**Calculated density of states near the Fermi level and maximum atomic spin moment of point defects in crystals that contain chromium**

The table below lists the density of states near the Fermi level and maximum atomic spin moment of 9 point defects in crystals that contain chromium. All values were calculated with r2SCAN in VASP 6.6.1.

| crystal | crystal structure | defect | DOS within 0.4 eV of the Fermi level (states/eV per atom) | max. spin moment of an atom (μB) |
|---|---|---|---|---|
| CrC | rock salt | Nb-doped, cell of 32 atoms | 0.44 | 2.238 |
| VCrSiC | R3m | 25% Ta | 0.51 | 2.656 |
| Cr2FeS4 | spinel | S interstitial, cell of 29 atoms | 0.27 | 3.361 |
| Ti2CrN3 | P-3m1 | 12.5% W | 0.30 | 2.731 |
| TiCrB4 | P6/mmm | 6.25% C | 0.31 | 2.435 |
| CrTe | NiAs type | 16.7% Br | 0.39 | 4.032 |
| CrO2 | P4_2/mnm | Ga-doped, cell of 24 atoms | 0.29 | 2.242 |
| LaCrGe3 | P6_3/mmc | 25% Sr | 0.30 | 2.432 |
| CrAg2O2 | P-3m1 | Ag-on-Cr antisite, cell of 35 atoms | 0.27 | 2.634 |

If we compare density of states near the Fermi level and maximum atomic spin moment, no consistent pattern emerges in this set.